### The distance to the site's neighbours and change in volume per atom of point defects in crystals that contain magnesium

This table covers 9 point defects in crystals that contain magnesium. Their distance to the site's neighbours and change in volume per atom were obtained from calculations with PET-OMat-S in UPET.

```
crystal     crystal structure                      defect  mean distance to neighbours (Å)  change in volume (%)
YMg2                 P6_3/mmc                      25% Sr                             3.67                   4.3
Mg6GaSb                  Pmm2  Bi-doped, cell of 32 atoms                             3.23                   1.2
Mg2Ge            antifluorite  Sb-doped, cell of 24 atoms                             2.94                   2.8
Mg2CdSnSe4             P4/mmm                    12.5% Cl                             2.92                   1.3
BaMg2Al2                   Cm  Ga-doped, cell of 30 atoms                             2.82                  -0.3
Mg3FeB8                  Cmmm  Mn-doped, cell of 24 atoms                             2.37                  -2.6
Mg5ZnO6                  C2/m                     8.33% N                             2.14                   0.9
MgZnO2                  P-4m2                      10% Ga                             1.91                   0.3
MgZnGeSnO6                 R3  Al-doped, cell of 40 atoms                             1.87                  -1.9
```

Of all entries, the largest distance to the site's neighbours belongs to YMg2 with 25% Sr (3.67 Å) and the smallest distance to the site's neighbours to Al-doped MgZnGeSnO6 (1.87 Å). Where the distance to the site's neighbours is larger, the change in volume per atom is usually larger too. Ga-doped BaMg2Al2 has a larger distance to the site's neighbours than Mg5ZnO6 with 8.33% N (2.82 Å against 2.14 Å), yet its change in volume per atom is smaller, at -0.3 % against 0.9 %. Of the entries, 3 contain oxygen. Their distance to the site's neighbours averages 1.97 Å, against 2.99 Å for the others.